Calculations with MS2 in GPAW gave the minimum direct gap, lattice parameter a and formation energy of the 8 crystals of space group P3m1 listed here.

| crystal | minimum direct gap (eV) | a (Å) | formation energy (eV/atom) |
|---|---|---|---|
| YScN2 | 1.86 | 3.859 | -1.744 |
| MgCdSe2 | 1.80 | 4.271 | -0.970 |
| Al3AsP2 | 2.88 | 3.920 | -0.706 |
| BaAlGeH | 1.32 | 4.350 | -0.607 |
| Al2InSb2As | 0.70 | 4.341 | -0.254 |
| GaAlSb2 | 0.50 | 4.327 | -0.178 |
| CuBiNF | 0.78 | 3.337 | -0.059 |
| InBN2 | 0.84 | 3.030 | 0.163 |

A higher formation energy generally went together with a smaller minimum direct gap. One exception was InBN2: its formation energy was higher than that of Al2InSb2As (0.163 eV/atom against -0.254 eV/atom), yet its minimum direct gap was larger (0.84 eV against 0.70 eV). Al3AsP2 had the largest minimum direct gap in the table (2.88 eV), and GaAlSb2 had the smallest minimum direct gap (0.50 eV).